# Distance to the site's neighbours and change in volume per atom of point defects in crystals that contain aluminium

Calculated quantities: distance to the site's neighbours and change in volume per atom. Set: 11 point defects in crystals that contain aluminium. Method: HSE06. Program: unnamed code.

```json
[
  {"crystal": "AlB2", "crystal structure": "P6/mmm", "defect": "Ga-doped, cell of 72 atoms", "mean distance to neighbours (Å)": 1.9676, "change in volume (%)": 2.49},
  {"crystal": "Zr2Al4C5", "crystal structure": "R-3m", "defect": "B-doped, cell of 33 atoms", "mean distance to neighbours (Å)": 2.0785, "change in volume (%)": 1.36},
  {"crystal": "Al3AsN2", "crystal structure": "I-4m2", "defect": "20% Se, −0.75% biaxial strain in the (001) plane", "mean distance to neighbours (Å)": 2.3931, "change in volume (%)": 1.00},
  {"crystal": "AlRu", "crystal structure": "CsCl type", "defect": "Co-doped, cell of 32 atoms", "mean distance to neighbours (Å)": 2.5467, "change in volume (%)": -0.78},
  {"crystal": "Al2Pd", "crystal structure": "antifluorite", "defect": "6.25% Pt", "mean distance to neighbours (Å)": 2.5509, "change in volume (%)": -0.03},
  {"crystal": "AlP", "crystal structure": "zinc blende", "defect": "Sb-doped, cell of 54 atoms", "mean distance to neighbours (Å)": 2.5641, "change in volume (%)": 1.36},
  {"crystal": "AlNi", "crystal structure": "CsCl type", "defect": "In-doped, cell of 32 atoms", "mean distance to neighbours (Å)": 2.6749, "change in volume (%)": 3.69},
  {"crystal": "Al2Cu", "crystal structure": "I4/mcm", "defect": "12.5% Cd", "mean distance to neighbours (Å)": 2.7045, "change in volume (%)": 4.16},
  {"crystal": "Al2Ru", "crystal structure": "I4/mmm", "defect": "Ge-doped, cell of 48 atoms", "mean distance to neighbours (Å)": 2.7962, "change in volume (%)": 0.04},
  {"crystal": "TaNb3Al12", "crystal structure": "P2/m", "defect": "Ga-doped, cell of 32 atoms", "mean distance to neighbours (Å)": 2.8210, "change in volume (%)": 0.03},
  {"crystal": "Al", "crystal structure": "fcc", "defect": "6.25% Ta", "mean distance to neighbours (Å)": 2.8365, "change in volume (%)": -0.45}
]
```

The values of change in volume per atom and distance to the site's neighbours in the table are not related in a clear way. Of all entries, Al with 6.25% Ta has the largest distance to the site's neighbours, 2.8365 Å, and Ga-doped AlB2 the smallest, 1.9676 Å.